Below are 6 crystals of space group Ima2 that contain antimony. The formation energy, lattice parameter b, density and lattice parameter a shown for them are SevenNet-0 results from SevenNet.

```
crystal     formation energy (eV/atom)   b (Å)  density (g/cm³)  a (Å)
GaInSb2                        −0.1210  9.0991             5.34   9.10
Al2SbAs                        −0.3199  8.4664             3.91   8.44
Al3InSbAs3                     −0.3473  8.4047             4.25   8.43
Al2SbP                         −0.3452  8.3118             3.46   8.24
Al3GaSbAs3                     −0.3781  8.2695             4.12   8.25
Al3BSbAs3                      −0.1626  7.9771             4.12   7.85
```

Put the lattice parameter b next to the lattice parameter a. Where the lattice parameter b is larger, the lattice parameter a is mostly larger as well. Not every pair follows this. For Al2SbP, the lattice parameter b is 8.3118 Å, above the 8.2695 Å of Al3GaSbAs3. But the lattice parameter a of Al2SbP is 8.24 Å, which is smaller than the 8.25 Å of Al3GaSbAs3. GaInSb2 has the largest lattice parameter a here, 9.10 Å. Al3BSbAs3 has the smallest, 7.85 Å.